Table of density, volume per atom and formation energy: crystals that contain cadmium

Using UPET at the PET-OMat-S+D3(BJ) level, I obtained the density, volume per atom and formation energy of 13 crystals that contain cadmium, as listed below. I did not calculate the mean atomic mass. It is fixed by the chemical formula alone.

```
crystal	structure	density (g/cm³)	volume per atom (Å³)	formation energy (eV/atom)	mean atomic mass (u)
Be2CdHgS4	P3m1	4.95	19.3	-0.63	57
CdSiAs2	I-42d	5.06	23.8	-0.06	73
Cd2AsP3	C2	4.81	22.6	-0.04	65
Cd2GeSnAsP3	P1	4.96	24.4	-0.06	73
CdB2H8	P4_2nm	2.29	9.3	-0.02	13
Cd4GeS6	Cc	4.63	23.3	-0.63	65
Zn2CdSe2S	Imm2	5.12	23.4	-0.67	72
Zn2CdTe2Se	I-4m2	5.66	28.2	-0.43	96
CdHg3S4	P3m1	6.79	25.8	-0.31	105
Zn2CdSe3	P3m1	5.40	24.6	-0.60	80
CdAu2SnS4	I-42m	6.54	23.9	-0.26	94
Cs2Cd3SeN2	P6/mmm	4.09	36.1	0.17	89
Na2CdSe2	Ibam	4.16	25.3	-0.88	63
```

Crystals with a larger volume per atom mostly have a higher mean atomic mass as well. One counterexample is Na2CdSe2 compared with CdSiAs2. Its volume per atom is larger (25.3 Å³ versus 23.8 Å³), while its mean atomic mass is lower (63 u versus 73 u). Of the crystals in the table, 5 contain selenium. Their mean volume per atom is 27.5 Å³, against 21.6 Å³ for the remaining ones.